### Mean nearest-neighbour distance and effective hole mass for sheets that contain tellurium

For this exercise, 13 sheets that contain tellurium were calculated with r2SCAN+rVV10 in VASP, and the table gives their mean nearest-neighbour distance and effective hole mass.

| crystal | form | mean nearest-neighbour distance (Å) | hole mass (mₑ) |
|---|---|---|---|
| GeSnTeSe | single layer | 2.7008 | 0.144 |
| WTe2 | 3 layers | 2.7205 | 0.382 |
| MoTe2 | 3 layers | 2.7237 | 1.779 |
| InTe | single layer | 2.8139 | 3.555 |
| Sb4Te3Se3 | 2 layers | 2.8670 | 0.218 |
| BiSbTeSe2 | single layer | 2.8991 | 0.480 |
| SnSb2Te2Se2 | single layer | 2.9001 | 0.299 |
| SnPbTe2 | 3 layers | 2.9524 | 0.122 |
| GeSnSb4Te8 | single layer | 3.0011 | 0.377 |
| GeBiSbTe4 | 2 layers | 3.0055 | 0.230 |
| GeBi2Te4 | single layer | 3.0147 | 0.684 |
| SnSb2Te4 | single layer | 3.0558 | 0.162 |
| Bi2Te3 | 2 layers | 3.0999 | 5.634 |

Of the crystals in the table, Bi2Te3 has the largest mean nearest-neighbour distance, 3.0999 Å, and GeSnTeSe the smallest, 2.7008 Å. Comparing the mean nearest-neighbour distance and the effective hole mass column, we find no clear trend between them.